**Minimum optical phonon frequency and maximum zone-centre phonon frequency without LO shift of crystals that contain gold**

Using PET-OMat-S as implemented in UPET, we computed the minimum optical phonon frequency and maximum zone-centre phonon frequency without LO shift of 15 crystals that contain gold, and the table shows them side by side.

| crystal | min. optical phonon at Γ (cm⁻¹) | max. phonon at Γ, no LO shift (cm⁻¹) |
|---|---|---|
| BeAu2SnS4 (I-4) | -36.76 | 486.8 |
| LiAlCuAu (F-43m) | 135.08 | 416.1 |
| FeAuP (P-62m) | -129.25 | 323.5 |
| CsAu2Cl3 (Cmcm) | -33.64 | 288.7 |
| CdAuGe8 (Cmmm) | 45.27 | 225.0 |
| LiAu5 (F-43m) | -25.84 | 224.3 |
| Ni2AuSn (Cmcm) | 54.50 | 222.4 |
| Fe2Ni3Au3 (Pmmm) | 64.00 | 215.4 |
| BaAu2S2 (I4/mmm) | -121.47 | 212.2 |
| Zr3Ag3Au2 (Pmm2) | -54.49 | 205.3 |
| ZnNiCuAu (F-43m) | 122.55 | 196.0 |
| GaAuTe2 (R3m) | 29.73 | 191.8 |
| CsAu2I3 (Cmcm) | -34.26 | 145.8 |
| NaAuBr2 (R-3m) | -39.30 | 132.6 |
| In2AuSb2 (C2/c) | 40.84 | 123.0 |

There is no obvious trend linking minimum optical phonon frequency to maximum zone-centre phonon frequency without LO shift among these crystals. Among the 3 crystals that contain nickel, the mean minimum optical phonon frequency is 80.35 cm⁻¹, compared with -18.67 cm⁻¹ among the others.

Where the table lists a frequency below zero, the frequency is in fact imaginary. The structure in this form is therefore not stable.